## Single layers, calculated ionisation energy, electron affinity and band gap

For 7 single layers, the ionisation energy, electron affinity and band gap were calculated with PBEsol+D3(BJ) in Quantum ESPRESSO 7.5. The values are given below. Prior to these calculations, all structures had been relaxed with PBE+D3(BJ).

```
crystal   ionisation energy (eV)  electron affinity (eV)  band gap (eV)
Sb2TeSeS                     5.1                     4.5          0.599
Sb2Te3                       4.9                     4.2          0.711
Sb2Se3                       5.2                     4.5          0.751
InS                          6.4                     4.6          1.843
GaS                          6.3                     3.9          2.343
SnO                          5.5                     2.5          2.967
CdCl2                        8.0                     4.1          3.832
```

Band gap: maximum for CdCl2 (3.832 eV), minimum for Sb2TeSeS (0.599 eV). The band gap and the ionisation energy tend to increase together. SnO and InS run against this. SnO has the larger band gap (2.967 eV against 1.843 eV), but its ionisation energy, 5.5 eV, is lower than the 6.4 eV of InS. Averaged over the 3 crystals that contain antimony, the band gap is 0.687 eV. Over the remaining crystals it is 2.746 eV.